The table lists outward shift of the neighbours, density of states near the Fermi level and maximum shift of a host atom for 9 point defects in crystals that contain silicon. All values were obtained from PBEsol calculations in the unnamed plane-wave code.

```
crystal     crystal structure                                             defect  mean outward shift of neighbours (Å)  DOS within 0.4 eV of the Fermi level (states/eV per atom)  max. shift of a host atom (Å)
SiGe2Sn                  P3m1  Si-on-Ge antisite (site 4 of 4), cell of 32 atoms                                   0.0                                                      0.198                           0.04
Si2Ge3C                  P3m1  Si-on-Ge antisite (next to 1 C), cell of 54 atoms                                   0.0                                                      0.135                           0.06
BaPtSi3                  I4mm  Pt-on-Si antisite (5-fold site), cell of 25 atoms                                   0.1                                                      0.322                           0.10
Ti3PtSi4                   Pm                Ti-on-Pt antisite, cell of 32 atoms                                   0.0                                                      0.583                           0.13
Si3Ge3SnC                Pmm2                Ge-on-Sn antisite, cell of 32 atoms                                  -0.1                                                      0.180                           0.15
TiSi2                    Cmcm                       Ti vacancy, cell of 29 atoms                                  -0.1                                                      0.287                           0.17
ThOsSi3                  I4mm                       Os vacancy, cell of 24 atoms                                  -0.2                                                      0.420                           0.22
ThLaPt4Si4               Cmmm  Pt-on-Si antisite (site 2 of 2), cell of 30 atoms                                   0.1                                                      0.526                           0.30
UOs2Si2                I4/mmm                       Si vacancy, cell of 29 atoms                                  -0.3                                                      1.219                           0.50
```

With 1.219 states/eV per atom, the density of states near the Fermi level of the Si vacancy in UOs2Si2 is the highest in the set. At the other end, the Si-on-Ge antisite in Si2Ge3C has 0.135 states/eV per atom. The data show a tendency for density of states near the Fermi level to be higher where maximum shift of a host atom is larger. For the Ge-on-Sn antisite in Si3Ge3SnC and the Pt-on-Si antisite in BaPtSi3, the trend is reversed: 0.15 Å against 0.10 Å in maximum shift of a host atom, but 0.180 states/eV per atom against 0.322 states/eV per atom in density of states near the Fermi level, so the density of states near the Fermi level of the Ge-on-Sn antisite in Si3Ge3SnC is lower.